## Computed values of formation energy, density and mean nearest-neighbour distance across crystals of space group P4/mmm

The following table contains 14 crystals of space group P4/mmm. For each, the formation energy, density and mean nearest-neighbour distance were computed with SevenNet-0 in SevenNet 0.13.0.

| crystal | formation energy (eV/atom) | density (g/cm³) | mean nearest-neighbour distance (Å) |
|---|---|---|---|
| SrZrAl2O6 | −2.9355 | 5.26 | 2.0002 |
| SrCaRu2O6 | −1.7252 | 5.71 | 2.1391 |
| Sr2TiSnO6 | −2.6978 | 5.56 | 2.1488 |
| RbLiTa2O6 | −2.5911 | 7.05 | 2.1719 |
| BaHf3O6 | −2.8636 | 9.06 | 2.2113 |
| NaLaZr2O6 | −3.1191 | 5.08 | 2.2411 |
| Ba2ZrNbO6 | −3.0198 | 6.17 | 2.2584 |
| Cs2LuTa2O8 | −2.5184 | 6.71 | 2.2937 |
| SnPbSO2 | −0.8600 | 7.45 | 2.3404 |
| V4CoRu | 0.2099 | 6.71 | 2.4206 |
| Al2CoRu | −0.6752 | 7.00 | 2.5260 |
| Mn2FePt | −0.1446 | 11.48 | 2.5396 |
| Al2CuIr | −0.6443 | 9.37 | 2.6153 |
| Zr2TeN | −0.3347 | 7.00 | 2.6721 |

A higher formation energy mostly goes together with a larger mean nearest-neighbour distance in this table. The tendency does not hold for SrCaRu2O6 and Ba2ZrNbO6: with −1.7252 eV/atom the formation energy of SrCaRu2O6 is higher than the −3.0198 eV/atom of Ba2ZrNbO6, while the mean nearest-neighbour distance of SrCaRu2O6, 2.1391 Å, is smaller than that of Ba2ZrNbO6, 2.2584 Å. The formation energy ranges from −3.1191 eV/atom for NaLaZr2O6 to 0.2099 eV/atom for V4CoRu.